Table of maximum zone-centre phonon frequency without LO shift, elastic constant C13, elastic constant C11 and shear modulus for a set of crystals of three elements

We ran PBEsol calculations in the unnamed plane-wave code for 11 crystals of three elements. The table gives the resulting maximum zone-centre phonon frequency without LO shift, elastic constant C13, elastic constant C11 and shear modulus for each of them.

| crystal | structure | max. phonon at Γ, no LO shift (cm⁻¹) | C13 (GPa) | C11 (GPa) | shear modulus (GPa) |
|---|---|---|---|---|---|
| Ag2AuSn | P-3m1 | 162.7 | 86.4 | 120.22 | 22.51 |
| HfTiGe2 | P4/mmm | 262.2 | 37.3 | 177.10 | 40.49 |
| Zn2SnS3 | P-3m1 | 275.1 | 59.6 | 122.14 | 34.24 |
| SrHfP2 | R-3m | 325.6 | 56.5 | 148.91 | 53.77 |
| TaNbS8 | P422 | 384.8 | 18.7 | 173.74 | 55.53 |
| ReMoS6 | P4/m | 462.1 | 41.1 | 271.34 | 56.48 |
| Ti2InB | P6_3/mmc | 603.6 | 54.0 | 216.48 | 71.88 |
| Hf3AlC2 | P6_3/mmc | 625.8 | 77.9 | 356.95 | 127.05 |
| ZnSnO3 | R32 | 643.9 | 110.7 | 273.44 | 56.12 |
| MgFeO2 | P4/mmm | 717.2 | 37.1 | 343.15 | 58.06 |
| MoSiC2 | P6_3mc | 776.6 | 123.8 | 375.66 | 101.92 |

The elastic constant C11 and the maximum zone-centre phonon frequency without LO shift follow each other fairly well. A higher elastic constant C11 usually means a higher maximum zone-centre phonon frequency without LO shift. An exception to this trend shows up with HfTiGe2 and SrHfP2. Although HfTiGe2 has the higher elastic constant C11 of the two (177.10 GPa against 148.91 GPa), its maximum zone-centre phonon frequency without LO shift is lower, at 262.2 cm⁻¹ against 325.6 cm⁻¹. At the top of the range, the maximum zone-centre phonon frequency without LO shift of MoSiC2 is highest, at 776.6 cm⁻¹. At the bottom sits Ag2AuSn, with 162.7 cm⁻¹.